Here are the minimum direct gap, ionisation energy, surface energy and mean nearest-neighbour distance I calculated for 13 films that contain germanium, using PBEsol as implemented in Quantum ESPRESSO.

```
crystal            crystal structure    film  minimum direct gap (eV)  ionisation energy (eV)  surface energy (J/m²)  mean nearest-neighbour distance (Å)
GePb4Te4Se(11-20)                R3m   6.6 Å                    0.533                     4.6                    0.4                               2.8386
Sc2GeTe4(100)                  I-4m2  11.7 Å                    0.685                     4.8                    0.3                               2.7788
Co2GeSeS2(001)                  P2_1  16.6 Å                    0.293                     5.1                    0.9                               2.2216
TiSiGeC(11-20)                  P3m1   7.3 Å                    0.389                     4.5                    1.0                               2.0399
K2GeF6(10-10)                  P-3m1   9.7 Å                    6.054                     7.4                    0.2                               2.0166
CdGeO3(11-20)                   R-3c   5.3 Å                    1.287                     6.3                    0.7                               1.9205
Sc2HfGeO7(010)                    Cm  13.2 Å                    3.928                     6.8                    1.2                               1.8791
ZnGeN2(100)                   Pna2_1  13.6 Å                    1.113                     5.5                    1.8                               1.8607
TiGeO4(010)                     Cmmm   6.4 Å                    1.819                     7.9                    0.7                               1.8424
Li2GeO3(100)                  Cmc2_1   4.8 Å                    3.725                     6.1                    0.6                               1.7905
SiGeN2O(001)                    P2_1   4.8 Å                    2.807                     6.6                    1.5                               1.7045
Si2GeN4(010)                  P2_1/m   4.5 Å                    0.799                     6.0                    2.7                               1.6997
SiGeO4(010)                       Pc   7.1 Å                    3.038                     7.9                    1.5                               1.6280
```

K2GeF6(10-10) comes out with the largest minimum direct gap in the table (6.054 eV), and Co2GeSeS2(001) with the smallest minimum direct gap (0.293 eV). The ionisation energy and the minimum direct gap broadly go together here, so that a higher ionisation energy usually comes with a larger minimum direct gap. Not every pair fits, though. TiGeO4(010) has an ionisation energy of 7.9 eV and Li2GeO3(100) one of 6.1 eV, so TiGeO4(010) is the one with the higher ionisation energy, and still its minimum direct gap of 1.819 eV is smaller than the 3.725 eV of Li2GeO3(100).